**Calculated effective electron mass, band gap and effective hole mass across crystals that contain gallium**

The values of effective electron mass, band gap and effective hole mass in the table come from PBE+D3(BJ) calculations in CP2K on 12 crystals that contain gallium. Before these calculations, we relax the crystal structures with PBEsol.

| crystal | structure | electron mass (mₑ) | band gap (eV) | hole mass (mₑ) |
|---|---|---|---|---|
| AlGaB2N4 | Cm | 0.735 | 4.015 | 0.69 |
| Al3GaO6 | Cm | 0.367 | 3.892 | 3.69 |
| Mg2Al3GaO8 | Cm | 0.330 | 3.409 | 1.19 |
| GaB3P4 | P-43m | 0.240 | 0.463 | 0.25 |
| AlGaAsP | Pmc2_1 | 0.235 | 1.126 | 0.27 |
| Al2GaSb2As | Imm2 | 0.153 | 0.574 | 0.13 |
| Ga2InP3 | R3 | 0.116 | 0.963 | 0.22 |
| AlGaSbP | Cm | 0.105 | 0.446 | 0.17 |
| AlGaIn4P6 | Cm | 0.093 | 1.033 | 0.18 |
| AlGa2As2P | I-4m2 | 0.085 | 1.330 | 0.18 |
| Ga5As3P2 | R3m | 0.066 | 0.858 | 0.13 |
| Ga3In3AsP5 | Cm | 0.063 | 0.449 | 0.13 |

A larger effective hole mass tends to go with a larger effective electron mass in this set. AlGa2As2P and Al2GaSb2As run against this tendency: AlGa2As2P has the larger effective hole mass of the two (0.18 mₑ against 0.13 mₑ), yet its effective electron mass, 0.085 mₑ, is smaller than that of Al2GaSb2As, 0.153 mₑ. Averaged over the 8 crystals that contain phosphorus, the effective hole mass comes to 0.19 mₑ, against 1.43 mₑ for the rest.